The work function and density of states near the Fermi level were calculated for 8 films that contain tantalum. The method is r2SCAN+SOC. The program is the unnamed code. All structures had been relaxed with PBEsol first. That is a different method from the one used here.

```
crystal,crystal structure,film,work function (eV),DOS within 0.2 eV of the Fermi level (states/eV per atom)
TaNbAsP(010),Imm2,10.2 Å,4.687,0.482
Ta2RuW(110),P4/mmm,4.5 Å,4.499,0.944
Ta2AsP(11-20),–,"10 Å, As at the surface",4.223,0.461
TaC(11-20),WC type,9.1 Å,4.168,0.471
TaNbN2(11-20),P-6m2,8.9 Å,3.999,0.278
ScTaC2(11-20),R-3m,4.8 Å,3.885,0.434
TaMo2(100),Fmmm,6.3 Å,3.862,1.184
TaNbN(11-20),P3m1,4.6 Å,3.506,0.639
```

The work function ranges from 3.506 eV for TaNbN(11-20) to 4.687 eV for TaNbAsP(010). The density of states near the Fermi level varies without a clear pattern as the work function changes. Compare ScTaC2(11-20) (work function 3.885 eV) with TaMo2(100) (work function 3.862 eV). The work function is nearly the same. The density of states near the Fermi level is not: 0.434 states/eV per atom against 1.184 states/eV per atom.